The table lists 10 point defects in crystals that contain sodium. For each crystal it gives the change in volume per atom and distance to the site's neighbours. All values were calculated with SevenNet-0+D3(BJ) in SevenNet 0.13.0.

```
crystal     crystal structure                                              defect  change in volume (%)  mean distance to neighbours (Å)
NaGaS2                  I-42d                          Mn-doped, cell of 32 atoms                 -0.45                           2.4855
NaAlAsI                  Fmmm     12.5% Se, +1% biaxial strain in the (010) plane                 -0.28                           2.4559
Rb2NaFeF6               Fm-3m                          Ba-doped, cell of 40 atoms                  0.37                           2.9043
NaLiTaNbO6                 R3                          Ca-doped, cell of 40 atoms                  0.78                           2.3971
Na4BrCl3                 Immm  8.33% Se, −0.75% biaxial strain in the (100) plane                  0.90                           2.8711
NaTi2BiO6                C2/m                           F-doped, cell of 30 atoms                  1.04                           2.1209
NaH3SO5                    Cc                                                5% N                  1.13                           1.0348
NaLaTi2O6               I-42m                                            12.5% Nb                  1.38                           1.9926
NaScSe2O6                Pnma                           Y-doped, cell of 40 atoms                  2.64                           2.2540
Na2GaCoO4                C2/m                           N-doped, cell of 32 atoms                  2.99                           1.9713
```

Crystals with a larger change in volume per atom mostly have a smaller distance to the site's neighbours. This is a tendency, not a strict rule. An exception: Ba-doped Rb2NaFeF6 has a change in volume per atom of 0.37 %, above the -0.45 % of Mn-doped NaGaS2. Its distance to the site's neighbours, 2.9043 Å, is larger than the 2.4855 Å of Mn-doped NaGaS2. The largest change in volume per atom belongs to N-doped Na2GaCoO4, with 2.99 %. The smallest belongs to Mn-doped NaGaS2, with -0.45 %. The 6 crystals that contain oxygen have a mean change in volume per atom of 1.66 %. The remaining crystals average 0.14 %.